Crystals of space group Pmm2: density and mean nearest-neighbour distance

This page gathers density and mean nearest-neighbour distance for 10 crystals of space group Pmm2. None of these numbers are measured. They come from AM05 calculations run in VASP 6.6.1. The mean atomic mass column is not computed by the method. It is fixed by the formula of each crystal.

```
crystal     mean atomic mass (u)  density (g/cm³)  mean nearest-neighbour distance (Å)
InAgTeSe                   107.3            5.861                                 2.66
BNO2                        14.2            2.467                                 1.43
SiGe2Sn                     73.0            4.823                                 2.50
SrPbPBr                    101.4            4.042                                 2.81
TaNbCoRu5                  104.8           12.617                                 2.66
Sr2ZrTiO6                   41.0            5.152                                 2.08
Ba2ZrTiSe6                  88.8            5.465                                 2.70
CaPbPBr                     89.5            3.854                                 2.73
BC2N                        12.2            3.482                                 1.54
TaMoN2                      76.2           12.366                                 2.18
```

Crystals with a larger mean nearest-neighbour distance tend to have a higher mean atomic mass as well, though not in every case. Not every pair follows this. For CaPbPBr the mean nearest-neighbour distance is 2.73 Å and the mean atomic mass is 89.5 u. For InAgTeSe they are 2.66 Å and 107.3 u. So the larger mean nearest-neighbour distance here comes with the lower mean atomic mass.